Calculations with optB86b-vdW in VASP 6.6.1 gave the density, mean nearest-neighbour distance and formation energy of 7 crystals that contain hafnium, which the table reports. The mean atomic mass is taken from the formula, not calculated.

| crystal | density (g/cm³) | mean nearest-neighbour distance (Å) | mean atomic mass (u) | formation energy (eV/atom) |
|---|---|---|---|---|
| HfMo2Si6 (C222) | 6.938 | 2.56 | 59.9 | −0.439 |
| ZrHfV4H8 (I-4) | 6.997 | 1.82 | 34.4 | −0.343 |
| Hf2SiGeO8 (Cmm2) | 7.632 | 1.88 | 48.8 | −2.947 |
| HfV2H4 (I4_1/a) | 8.358 | 1.82 | 40.6 | −0.331 |
| HfMoGe (I4mm) | 11.236 | 2.76 | 115.7 | −0.309 |
| ZrHfRe2Si2 (Pm) | 12.177 | 2.58 | 116.4 | −0.777 |
| Hf4CN3 (C2/m) | 13.569 | 2.26 | 96.0 | −1.800 |

The formation energy and the density appear unrelated in these data. The formation energy ranges from −2.947 eV/atom for Hf2SiGeO8 to −0.309 eV/atom for HfMoGe.